**A table of density and volume per atom for crystals of space group Pm-3m**

We calculated the density and volume per atom of 9 crystals of space group Pm-3m with BLYP, using the unnamed code, and collect the results here.

```
crystal,density (g/cm³),volume per atom (Å³)
Ir,17.8,17.93
Ta,14.0,21.44
Pb,9.2,37.42
Cr,6.5,13.27
Sc,2.8,26.96
B,2.6,6.92
Be,1.4,10.51
Mg,1.4,29.54
Rb,1.3,109.53
```

Knowing the volume per atom of a crystal here tells you little about its density. To get the density, divide the mean atomic mass by the volume per atom. If the mass is in u and the volume in Å³, the factor 1.6605 converts the result to g/cm³. The density is highest for Ir, with 17.8 g/cm³, and lowest for Rb, with 1.3 g/cm³.